Mean nearest-neighbour distance and surface energy of films that contain cobalt

For 12 films that contain cobalt, mean nearest-neighbour distance and surface energy were calculated with MACE-MPA-0, using MACE. The table gives the results.

| crystal | crystal structure | film | mean nearest-neighbour distance (Å) | surface energy (J/m²) |
|---|---|---|---|---|
| FeCoB2(100) | I-4m2 | 7.3 Å | 1.9251 | 2.726 |
| CoPd(11-20) | R-3m | 9.2 Å | 2.5249 | 1.671 |
| Fe2CoNi(110) | P4/mmm | 8.2 Å | 2.4195 | 2.172 |
| Al2CoRu(001) | P2_1 | 4.7 Å | 2.3900 | 1.717 |
| CoPtSi2(001) | P2_1 | 9.6 Å | 2.3298 | 1.254 |
| MnCoSb4(110) | P2/m | 11.4 Å | 2.5310 | 0.693 |
| Co2Si(100) | Pnma | 4.8 Å | 2.2691 | 2.189 |
| CrCoSi2(001) | P2_1 | 13.7 Å | 2.3213 | 2.062 |
| GaCo(110) | CsCl type | 8.1 Å | 2.4575 | 1.477 |
| Co2NiSi6(100) | Immm | 7.6 Å | 2.3038 | 1.479 |
| CoB(100) | Pnma | 5.1 Å | 1.9190 | 2.495 |
| CoNiB2(100) | Pmn2_1 | 8.9 Å | 1.9406 | 2.639 |

- The mean nearest-neighbour distance ranges from 1.9190 Å for CoB(100) to 2.5310 Å for MnCoSb4(110).
- Surface energy and mean nearest-neighbour distance tend to move in opposite directions. A higher surface energy usually comes with a smaller mean nearest-neighbour distance.
- The tendency does not always hold. For Fe2CoNi(110), the surface energy is higher than for Co2NiSi6(100) (2.172 J/m² against 1.479 J/m²), and still its mean nearest-neighbour distance is larger (2.4195 Å against 2.3038 Å).